Computed formation energy and volume per atom for crystals of space group P-3m1 that contain oxygen

We calculated the formation energy and volume per atom of 20 crystals of space group P-3m1 that contain oxygen with PBE, using Quantum ESPRESSO, and collected the results in the table below. The mean atomic mass comes straight from the formula, not from the calculations.

| crystal | formation energy (eV/atom) | mean atomic mass (u) | volume per atom (Å³) |
|---|---|---|---|
| K3LiCr2O8 | −2.04 | 25 | 15.503 |
| SnSiO4 | −1.82 | 35 | 22.361 |
| AlGaIn2O4 | −1.74 | 49 | 12.617 |
| Mg3SeO2 | −1.88 | 31 | 13.071 |
| Zr2TiO6 | −3.15 | 36 | 10.595 |
| K3NaCr2O8 | −2.03 | 27 | 16.669 |
| ScGaCu2O4 | −1.81 | 38 | 12.195 |
| KAg3O2 | −0.35 | 66 | 23.932 |
| BaSr2TiSn2O9 | −2.45 | 49 | 13.569 |
| Nb2Pb4O9 | −1.82 | 77 | 16.431 |
| Mg3TeO2 | −1.59 | 39 | 14.754 |
| Ga3InCu4O8 | −1.22 | 44 | 12.038 |
| Lu2GaInO6 | −2.42 | 63 | 13.509 |
| CsAg3O2 | −0.42 | 81 | 27.444 |
| La2YTi3O9 | −3.10 | 44 | 12.171 |
| LuYAl2O6 | −3.26 | 41 | 11.629 |
| KAu3O2 | −0.36 | 110 | 25.034 |
| RbAg3O2 | −0.38 | 74 | 25.692 |
| YScAl2O6 | −3.21 | 28 | 11.315 |
| Sc2GaInO6 | −2.46 | 37 | 12.534 |

The volume per atom is largest for CsAg3O2 (27.444 Å³) and smallest for Zr2TiO6 (10.595 Å³). There is a clear tendency here. Where the formation energy is higher, the volume per atom is usually larger too.

Ga3InCu4O8 and K3LiCr2O8 are an exception. Ga3InCu4O8 has a higher formation energy than K3LiCr2O8 (−1.22 eV/atom and −2.04 eV/atom), but a smaller volume per atom (12.038 Å³ and 15.503 Å³). Another exception is AlGaIn2O4 compared with K3NaCr2O8. Its formation energy is higher, −1.74 eV/atom against −2.03 eV/atom. Its volume per atom, at 12.617 Å³, is nonetheless smaller than that of K3NaCr2O8, at 16.669 Å³. SnSiO4 and ScGaCu2O4 have nearly the same formation energy (−1.82 eV/atom and −1.81 eV/atom) but clearly different volume per atom (22.361 Å³ and 12.195 Å³). Along KAg3O2 23.932 Å³, RbAg3O2 25.692 Å³, CsAg3O2 27.444 Å³, where only one element changes down its group, the volume per atom climbs step by step. The 3 crystals that contain silver have a mean volume per atom of 25.689 Å³, the rest one of 14.470 Å³.